Below, 7 crystals of two elements are compared by their minimum optical phonon frequency, longitudinal speed of sound and maximum zone-centre phonon frequency without LO shift. Every entry is a calculated result, obtained with r2SCAN in the unnamed plane-wave code.

```
crystal         min. optical phonon at Γ (cm⁻¹)  longitudinal speed of sound (km/s)  max. phonon at Γ, no LO shift (cm⁻¹)
PdTe2 (Pa-3)                                 62                                3.66                                147.46
Gd2O3 (P-4m2)                                96                                4.86                                565.95
InN (wurtzite)                               87                                5.60                                573.91
NbN (wurtzite)                              105                                6.76                                636.52
Mg3P2 (P-3m1)                               148                                6.79                                344.78
ZrO2 (P2_1/c)                               102                                7.35                                747.74
Sc2O3 (R-3c)                                208                                8.87                                649.35
```

The longitudinal speed of sound ranges from 3.66 km/s for PdTe2 to 8.87 km/s for Sc2O3. Crystals with a higher longitudinal speed of sound tend to have a higher minimum optical phonon frequency as well. The tendency does not hold for InN and Gd2O3: InN has the higher longitudinal speed of sound, 5.60 km/s against 4.86 km/s, but a lower minimum optical phonon frequency, 87 cm⁻¹ against 96 cm⁻¹.